The following 6 crystals that contain bromine were calculated with AM05, using VASP. For each crystal the table shows the band gap and effective hole mass. All structures used here were first relaxed with PBEsol.

| crystal | structure | band gap (eV) | hole mass (mₑ) |
|---|---|---|---|
| Cs2Ge2BrCl5 | Cmmm | 0.500 | 0.1 |
| Cs2Sn2BrCl5 | Cmmm | 0.506 | 0.1 |
| TlPbI2Br | P4/mmm | 1.140 | 0.1 |
| TlPbI2Br | P2_1/m | 1.721 | 0.4 |
| CaH12Br2O6 | P321 | 4.332 | 1.4 |
| K2Ag4IBrCl4 | Pm | 2.040 | 3.4 |

The band gap is largest for CaH12Br2O6 (4.332 eV) and smallest for Cs2Ge2BrCl5 (0.500 eV). Crystals with a larger effective hole mass mostly have a larger band gap as well, though this is a tendency and not a strict rule.

K2Ag4IBrCl4 and CaH12Br2O6 go against this trend. K2Ag4IBrCl4 has the larger effective hole mass of the two (3.4 mₑ against 1.4 mₑ), yet its band gap (2.040 eV) is smaller than that of CaH12Br2O6 (4.332 eV). Of the crystals in the table, 3 contain chlorine. Their mean band gap is 1.015 eV, while the others average 2.398 eV.